Using MACE 0.3.16 with MACE-MPA-0, the elastic constant C11 and bulk modulus were computed for 18 crystals that contain cerium. The table below summarises the results. No calculation was needed for the mean atomic mass, which was derived from the formula of each crystal.

```
crystal                mean atomic mass (u)  C11 (GPa)  bulk modulus (GPa)
LaCeBr6 (P-6)                          94.8         33                  24
CeTiS2 (R-3m)                          63.0        117                  81
LaCeCu2Sn2 (P-3m1)                    107.3        139                  57
LaCeH6 (R-3m)                          35.6        165                  77
Ce2AsP (R-3m)                          96.5        123                  65
CeTiSO2 (P4/mmm)                       50.4        275                 155
CeCo2SiGe (I4mm)                       71.7        194                 120
LaCeTeO2 (I4mm)                        87.7        136                  64
CeY2H9 (P-3m1)                         27.3        209                  93
Ba2CeSnO6 (P4/mmm)                     62.9        199                 114
CeIn3Hg2Rh (P-4m2)                    141.2        100                  59
CeCuAgGe2 (I-4m2)                      91.4        142                  86
Ce2CuO4 (I4/mmm)                       58.3        245                 141
CePdSn (half-Heusler)                 121.8        135                  77
CeB5C (P4mm)                           29.5        445                 214
CeLu2H9 (P-3m1)                        41.6        230                 111
Ce2CuS4 (I4/mmm)                       67.4        149                  71
LaCeO3 (P3m1)                          65.4        164                 104
```

A higher elastic constant C11 was usually found in the crystals whose bulk modulus was higher. This tendency did not hold for CeTiS2 and LaCeCu2Sn2. Although CeTiS2 had the higher bulk modulus (81 GPa against 57 GPa), its elastic constant C11 of 117 GPa was lower than the 139 GPa of LaCeCu2Sn2. Another such case was found for CeCuAgGe2 and LaCeH6. Of the two, CeCuAgGe2 had the higher bulk modulus, at 86 GPa compared with 77 GPa for LaCeH6, but its elastic constant C11 was lower, at 142 GPa against 165 GPa. The highest elastic constant C11 in the table was that of CeB5C (445 GPa), and the lowest was that of LaCeBr6 (33 GPa). Not all of these crystals were necessarily accessible in practice. The calculations did not address this, and some structures were purely hypothetical.